Table of density, effective electron mass and effective hole mass for crystals of space group Cm that contain nitrogen

With PBE in VASP, we calculate the density, effective electron mass and effective hole mass of 17 crystals of space group Cm that contain nitrogen and list them below.

```
crystal,density (g/cm³),electron mass (mₑ),hole mass (mₑ)
ZrSiN2O,3.72,1.265,1.40
YSc4B2N7,3.81,1.247,0.90
Ga2B2PN3,4.68,0.317,0.45
Y2Sc3GaN6,5.19,0.272,0.51
Al4GaInN6,4.48,0.247,0.75
Sc2AlIn2BN6,4.93,0.240,1.32
Al3Ga5N8,4.96,0.220,0.54
Al5AsP3N,2.80,0.196,0.40
AlGa5N6,5.50,0.183,0.45
Al3GaIn2N6,5.15,0.182,0.58
YAl2In3N6,5.50,0.161,1.34
AlGa4InN6,5.72,0.159,0.43
Al3In4BN8,5.44,0.155,0.44
Ga5InN6,6.09,0.120,0.37
AlGa2P2N,3.88,0.118,0.50
YGaIn2N4,5.94,0.093,1.52
Ga2In3BN6,6.30,0.089,0.18
```

Crystals with a higher density mostly have a smaller effective electron mass. The tendency fails for Y2Sc3GaN6 against AlGa2P2N: the density of Y2Sc3GaN6 is higher (5.19 g/cm³ versus 3.88 g/cm³), and still its effective electron mass is larger (0.272 mₑ versus 0.118 mₑ).

Another exception appears when we compare Ga2B2PN3 with Al5AsP3N. Although Ga2B2PN3 shows the higher density (4.68 g/cm³ against 2.80 g/cm³ for Al5AsP3N), its effective electron mass is larger, with 0.317 mₑ against 0.196 mₑ. A similar density does not guarantee a similar effective electron mass: YSc4B2N7 and AlGa2P2N give 3.81 g/cm³ and 3.88 g/cm³, but 1.247 mₑ and 0.118 mₑ. Of all entries, Ga2In3BN6 shows the highest density (6.30 g/cm³), while Al5AsP3N shows the lowest density (2.80 g/cm³). The 3 crystals that contain phosphorus have a mean density of 3.79 g/cm³, while the others average 5.20 g/cm³. Keep in mind that calculations like these do not reveal whether the crystals can all be made. Some of them exist only on paper.